### The maximum atomic spin moment and gap between filled and empty levels of point defects in crystals that contain carbon

For 6 point defects in crystals that contain carbon, we calculated the maximum atomic spin moment and gap between filled and empty levels with PW91, using SIESTA. The results are collected in the table below. We used structures that had previously been relaxed with PBEsol.

| crystal | crystal structure | defect | max. spin moment of an atom (μB) | gap between filled and empty levels (eV) |
|---|---|---|---|---|
| NiCO3 | R-3c | Cu-doped, cell of 40 atoms | 1.539 | 0.000 |
| CO2 | P3_121 | B-doped, cell of 27 atoms | 0.114 | 0.000 |
| C | – | P-doped, sheet, cell of 32 atoms | 0.172 | 0.162 |
| CsBC7 | Amm2 | B vacancy, cell of 35 atoms | 0.453 | 0.547 |
| KSrCO3F | P-6m2 | P-doped, cell of 42 atoms | 0.714 | 0.747 |
| LiC | Immm | B-doped, cell of 32 atoms | 0.486 | 1.011 |

At the top end of the maximum atomic spin moment values sits Cu-doped NiCO3 with 1.539 μB. At the bottom end is B-doped CO2 with 0.114 μB. The maximum atomic spin moment and the gap between filled and empty levels do not appear to be related in any systematic way here.